Calculated densities of states near the Fermi level across crystals that contain silicon

Below are calculated densities of states near the Fermi level for 7 crystals that contain silicon. The calculations used PBE and ran in Quantum ESPRESSO. The crystal structures were relaxed beforehand with a different method, PBEsol. No calculation went into the mean atomic mass. The formula determines it.

```
crystal	DOS within 0.2 eV of the Fermi level (states/eV per atom)	mean atomic mass (u)
YIn3Si2 (P6/mmm)	0.588	82
TaWSi4 (Cmmm)	0.232	80
ZrTiW2Si4 (Pm)	0.645	77
ZrVCoSi2 (I-4m2)	0.693	51
TiNbMoSi6 (P2)	0.334	45
Co2PdSi6 (Immm)	0.295	44
MoSiN2 (R-3m)	0.319	38
```

At the top for density of states near the Fermi level stands ZrVCoSi2, with 0.693 states/eV per atom. At the bottom stands TaWSi4, with 0.232 states/eV per atom. Knowing the mean atomic mass of a crystal in this table tells you little about its density of states near the Fermi level.